**Crystals of space group R-3m that contain bismuth: formation energy and band gap**

Below are the formation energy and band gap of 8 crystals of space group R-3m that contain bismuth. All values were calculated with vdW-DF-cx using SIESTA 5.4.2.

```
crystal	formation energy (eV/atom)	band gap (eV)
NaBiSe2	-0.81	1.2
LiBiSe2	-0.80	1.0
MnBi2Te4	-0.15	0.6
GeBi2Te4	-0.21	0.6
TlBiSe2	-0.49	0.2
Bi2Te2Se	-0.33	0.2
GaInBi2	0.06	0.0
AgBiTe2	-0.10	0.0
```

Crystals with a larger band gap mostly have a lower formation energy. One exception is MnBi2Te4: its band gap is larger than that of TlBiSe2 (0.6 eV against 0.2 eV), yet its formation energy is higher (-0.15 eV/atom against -0.49 eV/atom).